The data set covers 10 crystals that contain scandium. For each of them the table gives the volume per atom and Debye temperature, calculated with MACE-MPA-0 in MACE.

```
crystal,structure,volume per atom (Å³),elastic Debye temperature (K)
MgSc2Al2CdO8,Pm,11.614,534.24
Sc2TaNbO8,P2,12.020,494.79
SrSc2HfO6,Pmc2_1,12.425,492.48
YSc3InN5,Imm2,12.476,682.36
ScAlGa2In4O12,P1,12.633,312.72
Sc3InN,Pm-3m,17.930,505.57
MgScAu6,P-6m2,18.185,185.33
MgScAu6,P-3m1,18.191,184.61
Y2Sc2O,P4/mmm,21.894,389.74
Sc6TiTe2,P-62m,23.338,270.09
```

On the whole, a larger volume per atom goes with a lower Debye temperature in this table. This does not hold for YSc3InN5 and Sc2TaNbO8: YSc3InN5 has the larger volume per atom of the two, 12.476 Å³ against 12.020 Å³, and still the higher Debye temperature, 682.36 K against 494.79 K. The Debye temperature is highest for YSc3InN5, at 682.36 K, and lowest for MgScAu6 (P-3m1), at 184.61 K. For the 3 crystals that contain magnesium, the Debye temperature averages 301.39 K, against 449.68 K for the remaining ones.